For 12 crystals that contain tellurium, the bulk modulus, band gap and density were calculated with r2SCAN using the unnamed code. The results are tabulated below.

| crystal | structure | bulk modulus (GPa) | band gap (eV) | density (g/cm³) |
|---|---|---|---|---|
| Mg6TeSe5 | P3m1 | 46.8 | 2.257 | 3.37 |
| GeTe | R3m | 31.4 | 0.596 | 5.94 |
| ThAsTe | P4/nmm | 78.4 | 0.000 | 8.69 |
| BeCu3Te4 | P-43m | 60.5 | 0.000 | 6.07 |
| GaInTe3 | P6_3/mmc | 44.6 | 0.000 | 5.84 |
| MgZn2Te3 | P3m1 | 44.7 | 1.876 | 4.92 |
| ZnCd2HgTe4 | Cm | 42.2 | 0.747 | 6.20 |
| BaZrTe3 | Pnma | 35.1 | 0.146 | 5.91 |
| GaInTe3 | R32 | 50.0 | 0.000 | 6.21 |
| Hg4TeS3 | P-43m | 52.5 | 0.000 | 7.53 |
| KNaAl2Te4 | I422 | 22.4 | 1.970 | 4.17 |
| CdTe | wurtzite | 40.1 | 1.213 | 5.65 |

Crystals with a larger band gap mostly had a lower density. ZnCd2HgTe4 and GaInTe3 (P6_3/mmc) were one exception. Although ZnCd2HgTe4 had the larger band gap (0.747 eV, against 0.000 eV for GaInTe3 (P6_3/mmc)), its density of 6.20 g/cm³ was higher than the 5.84 g/cm³ of GaInTe3 (P6_3/mmc).